The following table summarises the density of states near the Fermi level and substitution energy obtained so far for 16 sulfur-doped crystals that contain nitrogen. Every value comes from a calculation with PBE, run in VASP.

| crystal | crystal structure | defect | DOS within 0.4 eV of the Fermi level (states/eV per atom) | substitution energy (eV) |
|---|---|---|---|---|
| MoN | P6_3mc | S-doped, cell of 32 atoms | 0.43 | 1.7 |
| Nb4N3 | I4/mmm | S-doped, cell of 35 atoms | 0.43 | 2.6 |
| Ti2NbN3 | P-3m1 | S-doped, cell of 24 atoms | 0.43 | 2.3 |
| HfTi3CN3 | P4/mmm | S-doped, cell of 32 atoms | 0.38 | 1.3 |
| Zr2NbN3 | P-3m1 | S-doped, cell of 24 atoms | 0.37 | 2.4 |
| Hf3TiN4 | R-3m | S-doped, cell of 32 atoms | 0.34 | 3.1 |
| NbMo3C2N2 | P3m1 | S-doped, +1.2% biaxial strain in the (0001) plane, cell of 32 atoms | 0.31 | 1.5 |
| HfN | rock salt | S-doped, cell of 32 atoms | 0.31 | 2.9 |
| Zr2Hf2CN3 | R3m | S-doped, cell of 32 atoms | 0.29 | 2.4 |
| Hf4CN3 | Pm-3m | S-doped, cell of 32 atoms | 0.28 | 2.6 |
| Hf2CN | R-3m | S-doped, cell of 28 atoms | 0.24 | 2.1 |
| NbN | NiAs type | S-doped, cell of 36 atoms | 0.23 | 3.1 |
| Zr4C3N | R-3m | S-doped, cell of 32 atoms | 0.19 | 1.4 |
| Sc5PN4 | R-3m | S-doped, cell of 40 atoms | 0.18 | 1.1 |
| Ta2NbN3 | P-6m2 | S-doped, cell of 24 atoms | 0.11 | 2.4 |
| Ga2PN | P3m1 | S-doped, cell of 36 atoms | 0.06 | -1.2 |

If we group together the 3 crystals that contain titanium, their mean density of states near the Fermi level comes to 0.38 states/eV per atom, while the other crystals average 0.26 states/eV per atom. The substitution energy and the density of states near the Fermi level do not appear to be connected in any clear way for these crystals. All defects considered here are neutral, with energies given for atoms exchanged with the pure elements.